**Table of crystals that contain carbon with their Drude plasma energies**

For 14 crystals that contain carbon, the table gives Drude plasma energies. Everything in it was computed with r2SCAN in VASP. The mean atomic mass doesn't come out of the calculations at all. It is fixed by the formula.

<table>
<tr><th>crystal</th><th>structure</th><th>mean atomic mass (u)</th><th>Drude plasma energy (eV)</th></tr>
<tr><td>MoGeC2</td><td>R3m</td><td>48.15</td><td>3.011</td></tr>
<tr><td>Ti3AlC</td><td>Pm-3m</td><td>36.52</td><td>3.156</td></tr>
<tr><td>HfC</td><td>rock salt</td><td>95.25</td><td>3.666</td></tr>
<tr><td>TaSiC2</td><td>P3m1</td><td>58.26</td><td>3.723</td></tr>
<tr><td>NbSiC2</td><td>R3m</td><td>36.25</td><td>3.752</td></tr>
<tr><td>NbWSiC</td><td>Pmm2</td><td>79.21</td><td>4.370</td></tr>
<tr><td>VWC2</td><td>P-4m2</td><td>64.70</td><td>4.878</td></tr>
<tr><td>TiWC2</td><td>P-4m2</td><td>63.93</td><td>4.886</td></tr>
<tr><td>VWCS</td><td>R3m</td><td>69.71</td><td>4.999</td></tr>
<tr><td>TaVC2</td><td>P-6m2</td><td>63.98</td><td>5.433</td></tr>
<tr><td>WSiC2</td><td>P-4m2</td><td>58.99</td><td>5.747</td></tr>
<tr><td>TaNbC2</td><td>P-6m2</td><td>74.47</td><td>6.338</td></tr>
<tr><td>Nb2VCN2</td><td>I4/mmm</td><td>46.13</td><td>6.986</td></tr>
<tr><td>ZrNb2CN2</td><td>I4/mmm</td><td>52.84</td><td>7.111</td></tr>
</table>

There's no clear trend linking the mean atomic mass to the Drude plasma energy among these crystals. Averaged over the 5 crystals that contain niobium, the Drude plasma energy is 5.711 eV, compared with 4.389 eV for the others.